Mean nearest-neighbour distance, effective hole mass, minimum direct gap and effective electron mass in crystals of four elements

I ran AM05 calculations in SIESTA 5.4.2 for 9 crystals of four elements, and the table collects the resulting mean nearest-neighbour distance, effective hole mass, minimum direct gap and effective electron mass.

```
crystal     structure  mean nearest-neighbour distance (Å)  hole mass (mₑ)  minimum direct gap (eV)  electron mass (mₑ)
AlGa3In4N8         Pm                                2.003             0.2                    0.517               0.083
Al2In3BP6          Cm                                2.296             0.3                    0.578               0.406
NaAsTeSe         P3m1                                2.693             0.2                    0.676               0.263
MgCd2HgSe4         Cm                                2.636             0.2                    0.697               0.075
AlGa2AsP2        P3m1                                2.387             0.2                    1.479               0.126
ScGaCu2O4       P-3m1                                1.893             1.4                    1.491               0.461
Mg4PNCl2        I-4m2                                2.356             0.9                    1.660               0.221
Al2GaBN4        I-42m                                1.726             0.6                    2.994               0.380
HfSi2GeO8          Cm                                1.815             4.3                    3.560               0.555
```

If I sort the table by mean nearest-neighbour distance, NaAsTeSe comes out on top at 2.693 Å and Al2GaBN4 at the bottom at 1.726 Å. As a rule of thumb, the effective hole mass and the mean nearest-neighbour distance pull in opposite directions here: where the effective hole mass is larger, the mean nearest-neighbour distance tends to be smaller. ScGaCu2O4 and Al2GaBN4 break the pattern. With 1.4 mₑ, ScGaCu2O4 has the larger effective hole mass (against 0.6 mₑ for Al2GaBN4), while its mean nearest-neighbour distance of 1.893 Å is larger than the 1.726 Å of Al2GaBN4.